**Films with (001) faces, density of states near the Fermi level and work function**

Table of density of states near the Fermi level and work function for 13 films with (001) faces. The calculations were done in SIESTA with WC. Structures come from an earlier relaxation with PBEsol.

```
crystal,crystal structure,film,DOS within 0.2 eV of the Fermi level (states/eV per atom),work function (eV)
NiSbSe(001),P2_13,9.0 Å,0.448,4.5
Nb5Se2S2(001),C2/m,13.8 Å,0.591,3.4
Ta3Si5Ge(001),–,"13 Å, Si at the surface",0.633,4.2
Ta2C(001),Pbcn,8.1 Å,0.734,3.2
SrPtSi(001),P2_13,9.7 Å,0.510,3.0
Fe2CoPt(001),Cmcm,6.1 Å,0.805,4.7
Al3Fe2(001),I4/mmm,14.2 Å,0.826,3.1
AlAu(001),Pnma,9.4 Å,0.331,4.2
Al9Pt2(001),P2_1/c,8.8 Å,0.352,4.2
Ta2Fe7(001),–,"13 Å, Ta at the surface",0.974,4.4
LuBi(001),rock salt,9.2 Å,0.153,3.7
AlMoB(001),Cmcm,9.3 Å,0.432,4.2
NiSi(001),P2_13,8.9 Å,0.315,4.7
```

Knowing the density of states near the Fermi level here doesn't tell you much about the work function.